The maximum gap near the Fermi level and substitution energy of 10 point defects in crystals that contain germanium fill the table below. None of these numbers is measured. GPAW 26.7.0 computes them all with PBEsol.

\begin{tabular}{lrrrr}
\hline
crystal & crystal structure & defect & max. gap near the Fermi level (eV) & substitution energy (eV) \\
\hline
SiGe5C6 & P31m & N-doped, cell of 36 atoms & 2.0 & 0.403 \\
CsGeBr3 & R3m & Ag-doped, cell of 35 atoms & 1.4 & 0.859 \\
Si2GeN4 & Pm & Fe-doped, cell of 28 atoms & 1.2 & 5.072 \\
SiGeS4 & I-4 & As-doped, cell of 30 atoms & 0.9 & 1.828 \\
GeO2 & Pnnm & N-doped, −1\% biaxial strain in the (100) plane, cell of 24 atoms & 0.8 & 4.365 \\
BeGeP2 & I-42d & Al-doped, cell of 32 atoms & 0.8 & 0.588 \\
CdGeP2 & I-42d & As-doped, cell of 32 atoms & 0.7 & 0.133 \\
Si7Ge & Pmm2 & Sn-doped, cell of 32 atoms & 0.3 & 0.448 \\
Si5Ge2 & R3m & B-doped, cell of 42 atoms & 0.3 & 0.673 \\
Si4Ge5Sn & Cm & Bi-doped, cell of 30 atoms & 0.2 & 1.094 \\
\hline
\end{tabular}

The maximum gap near the Fermi level ranges from 0.2 eV for Bi-doped Si4Ge5Sn up to 2.0 eV for N-doped SiGe5C6. We find no obvious pattern linking the maximum gap near the Fermi level to the substitution energy across the table. All defects here carry no charge, and their energies assume that atoms are exchanged with the pure elements.